Table of work function and density of states near the Fermi level for films with (100) faces

The table lists work function and density of states near the Fermi level for 13 films with (100) faces. I calculated every value with PBEsol, running SIESTA 5.4.2. Relaxation of the structures was done earlier, with r2SCAN.

| crystal | crystal structure | film | work function (eV) | DOS within 0.2 eV of the Fermi level (states/eV per atom) |
|---|---|---|---|---|
| RuWO4(100) | Cmmm | 6.8 Å | 5.545 | 0.726 |
| Cu2GeSe3(100) | Imm2 | 6.0 Å | 5.204 | 0.463 |
| TiNiSiGe(100) | Pmn2_1 | 3.8 Å | 4.439 | 0.588 |
| WMo(100) | C2/m | 13.3 Å | 4.437 | 0.691 |
| Al2CoNi(100) | P2_1 | 13.7 Å | 4.424 | 0.651 |
| Ti2NiPtSi2(100) | Pmn2_1 | 5.6 Å | 4.274 | 0.982 |
| HfNiGe2(100) | Pmn2_1 | 5.8 Å | 4.096 | 0.487 |
| ZrAl3(100) | I4/mmm | 10.0 Å | 4.004 | 0.414 |
| HfTiSi3Ge(100) | C2 | 8.6 Å | 3.996 | 0.478 |
| HfVSi(100) | P4/nmm | 5.4 Å | 3.796 | 1.005 |
| SrCu2Sb2(100) | P4/nmm | 4.5 Å | 3.757 | 0.420 |
| Nb3MoCN2(100) | I4mm | 10.9 Å | 3.434 | 0.552 |
| YScSb(100) | P4/nmm | 10.7 Å | 2.907 | 1.173 |

In terms of work function, the range runs from 2.907 eV for YScSb(100) up to 5.545 eV for RuWO4(100). I can't see any clear relation between the density of states near the Fermi level and the work function in this table.